Shear modulus, formation energy and elastic constant C12 of crystals that contain gallium

This table lists the shear modulus, formation energy and elastic constant C12 of 9 crystals that contain gallium. All values were calculated with r2SCAN in the unnamed plane-wave code.

| crystal | shear modulus (GPa) | formation energy (eV/atom) | C12 (GPa) |
|---|---|---|---|
| Ga3AlN4 (R-3m) | 174 | -0.4841 | 132.92 |
| GaN (rock salt) | 163 | -0.1793 | 181.35 |
| AlGa3O6 (R3) | 116 | -2.3749 | 182.45 |
| Al3Ga2InN6 (P31m) | 108 | -1.0120 | 130.99 |
| GaCoCuRu (P4mm) | 77 | 0.0640 | 179.15 |
| TiGa2Ag (P-6m2) | 57 | -0.1958 | 65.88 |
| AlGa5SbAs5 (P3m1) | 44 | -0.4128 | 42.85 |
| Ga4Sb3As (P-43m) | 37 | -0.2661 | 39.41 |
| AlGa3In2Sb6 (P3m1) | 28 | -0.2196 | 32.73 |

- Across the table, a higher elastic constant C12 tends to go with a higher shear modulus.
- AlGa3O6 and Ga3AlN4 go against this tendency. AlGa3O6 has the higher elastic constant C12 of the two (182.45 GPa against 132.92 GPa), yet its shear modulus (116 GPa) is lower than that of Ga3AlN4 (174 GPa).
- Of the crystals listed, Ga3AlN4 has the highest shear modulus (174 GPa) and AlGa3In2Sb6 the lowest (28 GPa).
- Of the crystals in the table, 3 contain nitrogen. Their shear modulus averages 148 GPa, while the other crystals average 60 GPa.
- The elastic constant C12 is almost the same for Ga3AlN4 (132.92 GPa) and Al3Ga2InN6 (130.99 GPa), yet the shear modulus differs clearly, 174 GPa against 108 GPa.